## Calculated electron affinity, ionisation energy and band gap of films that contain iodine

We begin with a table of 8 films that contain iodine and their electron affinity, ionisation energy and band gap. The values come from calculations with LDA, carried out in GPAW. The crystal structures were relaxed beforehand with r2SCAN, a different method from the one used for these values.

| crystal | crystal structure | film | electron affinity (eV) | ionisation energy (eV) | band gap (eV) |
|---|---|---|---|---|---|
| BiSeI(010) | Pnma | 8.5 Å | 4.260 | 6.07 | 1.810 |
| InI(100) | Cmcm | 4.7 Å | 3.428 | 5.53 | 2.106 |
| Cs2TeI6(111) | Fm-3m | 20.1 Å | 4.578 | 5.89 | 1.315 |
| TlI(110) | CsCl type | 14.9 Å | 4.141 | 5.74 | 1.603 |
| CsTlICl(110) | P4mm | 13.7 Å | 2.364 | 5.22 | 2.858 |
| Cs2PdI6(100) | I4/mmm | 17.7 Å | 5.593 | 6.06 | 0.464 |
| CuI(110) | zinc blende | 19.0 Å | 3.625 | 4.90 | 1.274 |
| Ca2PI(11-20) | R-3m | 17.2 Å | 2.742 | 4.08 | 1.342 |

The ionisation energy ranges from 4.08 eV for Ca2PI(11-20) to 6.07 eV for BiSeI(010). There is a tendency in the table for the ionisation energy to be higher where the electron affinity is larger. The tendency is not without exceptions. Compare Cs2TeI6(111) with BiSeI(010): the electron affinity of Cs2TeI6(111), 4.578 eV, is larger than the 4.260 eV of BiSeI(010), and yet the ionisation energy of Cs2TeI6(111), 5.89 eV, is lower than that of BiSeI(010), 6.07 eV.